For 12 crystals of space group I-42d, we calculated the band gaps with PBE in CP2K, and the results are collected in the table below. For the geometries, we relied on an earlier relaxation with PBEsol. The mean atomic mass is not a calculated quantity but follows directly from the chemical formula.

```
crystal    mean atomic mass (u)  band gap (eV)
GaAgTe2                     108            0.3
In2SbAs                     107            0.0
MgCdTe2                      98            1.6
In2AsN                       80            0.0
CdGeP2                       62            0.9
KInS2                        55            2.0
CuGeP2                       50            0.0
TaNbGa2O8                    45            2.1
HfSi2N4                      42            3.3
Zn2SiO4                      32            2.8
SiS2                         31            3.1
MgSiN2                       20            3.7
```

Crystals with a higher mean atomic mass tend to have a smaller band gap. One departure from this trend involves MgCdTe2 and CuGeP2: although the mean atomic mass of MgCdTe2 is higher (98 u versus 50 u), its band gap, 1.6 eV, is larger than that of CuGeP2, 0.0 eV. Separating the 4 crystals that contain silicon from the rest gives mean band gaps of 3.2 eV and 0.9 eV, respectively.